## Density and mean nearest-neighbour distance for a set of crystals of three elements

We calculated the density and mean nearest-neighbour distance of 8 crystals of three elements with rigid-ion Morse. The calculations used LAMMPS. The table gives the results. The column for mean atomic mass is derived from the formula rather than calculated.

```
crystal   structure  mean atomic mass (u)  density (g/cm³)  mean nearest-neighbour distance (Å)
SrCaO2       P4/nmm                  39.9              4.3                                 2.41
Ba3Sc2O6     I4/mmm                  54.4              5.3                                 2.24
GdScO3        P-3m1                  50.0              6.3                                 2.21
MnNiO2         P2/m                  36.4              6.0                                 2.16
Mg4ZnO5        C2/m                  24.3              4.3                                 2.11
ZnNi4O5        Immm                  38.0              6.9                                 2.09
Zr3SiO8        C2/m                  35.8              5.1                                 1.95
Ti3GeO8        Pmmm                  28.7              4.7                                 1.93
```

Mean nearest-neighbour distance and mean atomic mass mostly rise together. A larger mean nearest-neighbour distance usually comes with a higher mean atomic mass. An exception is Mg4ZnO5. Its mean nearest-neighbour distance of 2.11 Å is larger than the 1.95 Å of Zr3SiO8. Its mean atomic mass of 24.3 u is lower than the 35.8 u of Zr3SiO8. The mean nearest-neighbour distance is largest for SrCaO2, at 2.41 Å, and smallest for Ti3GeO8, at 1.93 Å.